# Effective electron mass and band gap for a set of crystals that contain gallium

The effective electron mass and band gap given here for 9 crystals that contain gallium are calculated values, obtained with PBE in CP2K. Before the present calculations, all structures had been relaxed using PBEsol. Unlike the other columns, the mean atomic mass is derived directly from the formula rather than calculated.

| crystal | electron mass (mₑ) | mean atomic mass (u) | band gap (eV) |
|---|---|---|---|
| AlGaB2O6 (R-3) | 0.802 | 21 | 4.96 |
| AlGaSeS2 (Cm) | 0.593 | 48 | 1.06 |
| Sc2Al4GaInO12 (P1) | 0.388 | 29 | 3.58 |
| Y2ScAlGaN5 (Cm) | 0.371 | 39 | 0.92 |
| AlGaIn2O6 (Pm) | 0.204 | 42 | 1.35 |
| Y3AlGa2In2N8 (Cm) | 0.193 | 48 | 1.34 |
| Y3ScGa4In4N12 (P3m1) | 0.174 | 51 | 1.27 |
| Al2GaInS6 (R3) | 0.145 | 43 | 1.52 |
| AlGaInAs3 (Cm) | 0.041 | 73 | 0.55 |

The largest effective electron mass in the table is found for AlGaB2O6 (0.802 mₑ), the smallest for AlGaInAs3 (0.041 mₑ). In most cases, the mean atomic mass is lower where the effective electron mass is larger. One departure is seen for AlGaSeS2, whose effective electron mass of 0.593 mₑ is larger than the 0.204 mₑ of AlGaIn2O6, while its mean atomic mass of 48 u is higher than the 42 u of AlGaIn2O6. It is usual for PBE to give band gaps smaller than the measured values.